Shear modulus, transverse speed of sound and formation energy of crystals of three elements from calculation

Calculations with PET-OMat-S+D3(BJ) in UPET provided the shear modulus, transverse speed of sound and formation energy of the 19 crystals of three elements listed here. Only the chemical formula is needed for the mean atomic mass, so it is not a result of the calculations.

```
crystal    structure  mean atomic mass (u)  shear modulus (GPa)  transverse speed of sound (km/s)  formation energy (eV/atom)
TaNb2N3           Cm                  68.1               225.44                               4.6                       -1.24
Si5GeN8          I-4                  23.2               146.56                               6.1                       -1.03
FeSeS       P2_12_12                  55.6               110.15                               4.2                       -0.57
Ga3InN4        P-4m2                  47.5                89.18                               3.8                       -0.44
Hf3Si3N8        R-3m                  52.3                79.45                               3.1                       -1.21
Zr3Si3N8        Imm2                  33.6                58.39                               3.5                       -1.17
Ge3Sn3N8          R3                  49.0                52.70                               2.9                        0.05
Al2AsP            Cm                  40.0                42.48                               3.7                       -0.49
Hf3Si3P8          C2                  62.0                36.55                               2.6                       -0.36
AlIn3S6           R3                  56.4                28.51                               2.5                       -0.78
In8As5P3          Pm                  86.6                26.86                               2.3                       -0.17
NaLi5Sb2        P3m1                  37.7                23.00                               2.7                       -0.61
In7Sb3As4        R3m                 104.9                19.32                               1.9                       -0.09
In2GeTe        I-42d                 107.5                18.41                               1.8                       -0.10
Hg2SeS        Pmc2_1                 128.1                13.56                               1.3                       -0.17
Cd8Te7Se        Pmm2                 117.0                11.86                               1.4                       -0.37
Mg3Te2Se        P3m1                  67.8                11.65                               1.8                       -0.93
Mg2AsI           R3m                  62.6                 9.42                               1.7                       -0.65
K2CuCl4       P4/mmm                  40.5                 8.86                               1.9                       -1.58
```

The transverse speed of sound ranges from 1.3 km/s for Hg2SeS to 6.1 km/s for Si5GeN8. In general, the transverse speed of sound is higher where the shear modulus is higher. Hg2SeS and K2CuCl4 run against this tendency. The shear modulus is 13.56 GPa for Hg2SeS and 8.86 GPa for K2CuCl4, but the transverse speed of sound of Hg2SeS, 1.3 km/s, is lower than that of K2CuCl4, 1.9 km/s. Of the crystals in the table, 6 contain nitrogen. Their mean transverse speed of sound is 4.0 km/s, while the others average 2.3 km/s.